Calculated band gaps of crystals of space group C2

The table lists band gaps for 10 crystals of space group C2, calculated with r2SCAN in GPAW. The column of mean atomic mass follows directly from each formula.

```
crystal      mean atomic mass (u)  band gap (eV)
V4Pd5Pt3                      110           0.00
HfSnSe2S2                      87           1.44
AlGaInSbAs2                    81           0.54
Nb4AsP3                        67           0.00
MgGe2SnO7                      36           3.48
SiGe3O8                        31           4.55
Mg3Zn3Al4N8                    27           2.44
Si2GeO6                        25           5.48
SnC3O8                         24           3.69
Si2CO6                         18           7.22
```

- The 3 entries that contain silicon average 5.75 eV in band gap, against 1.66 eV for all other entries.
- A larger band gap tends to go with a lower mean atomic mass.
- Compare HfSnSe2S2 with Nb4AsP3. With 1.44 eV, HfSnSe2S2 has the larger band gap (against 0.00 eV), yet its mean atomic mass of 87 u is higher than the 67 u of Nb4AsP3.